Crystals of space group P6_3mc: maximum atomic spin moment, volume per atom and formation energy

The table below lists the maximum atomic spin moment, volume per atom and formation energy of 16 crystals of space group P6_3mc, calculated with PBE+U in VASP.

| crystal | max. spin moment of an atom (μB) | volume per atom (Å³) | formation energy (eV/atom) |
|---|---|---|---|
| Mg2Cr3O8 | 2.23 | 10.8 | −2.38 |
| BaGdSi4N7 | 6.84 | 12.5 | −1.42 |
| Gd8Mg3Co | 7.15 | 28.9 | −0.02 |
| Ba3VBO7 | 0.00 | 17.3 | −3.05 |
| MgMn3ZnO8 | 3.14 | 10.6 | −2.05 |
| Mn3CrO8 | 3.20 | 10.7 | −1.83 |
| K6CoO4 | 2.62 | 19.3 | −1.32 |
| CsKCrF6 | 2.00 | 18.6 | −2.98 |
| LiEuGa | 6.78 | 25.1 | −0.25 |
| CsFeTe2O6 | 4.33 | 19.2 | −1.67 |
| LiEuSn | 6.76 | 27.8 | −0.51 |
| Rb3VF8 | 0.00 | 17.8 | −2.96 |
| Na3NiAg3O4 | 1.97 | 16.5 | −0.87 |
| V3Mn2O8 | 4.57 | 11.7 | −2.34 |
| Na3Li3NiO4 | 1.74 | 11.9 | −1.61 |
| Gd3Cu8Pb4 | 6.97 | 19.6 | −0.14 |

In general, the larger the maximum atomic spin moment, the higher the formation energy, although the trend is not strict. An exception: V3Mn2O8 has a larger maximum atomic spin moment than Na3NiAg3O4 (4.57 μB and 1.97 μB), but the formation energy of V3Mn2O8, −2.34 eV/atom, is lower than that of Na3NiAg3O4, −0.87 eV/atom. Reading down the formation energy column, the highest value is that of Gd8Mg3Co, −0.02 eV/atom, and the lowest value is that of Ba3VBO7, −3.05 eV/atom. Split the table into the 3 crystals that contain vanadium and the rest. The mean formation energy is −2.78 eV/atom for the first group and −1.31 eV/atom for the second.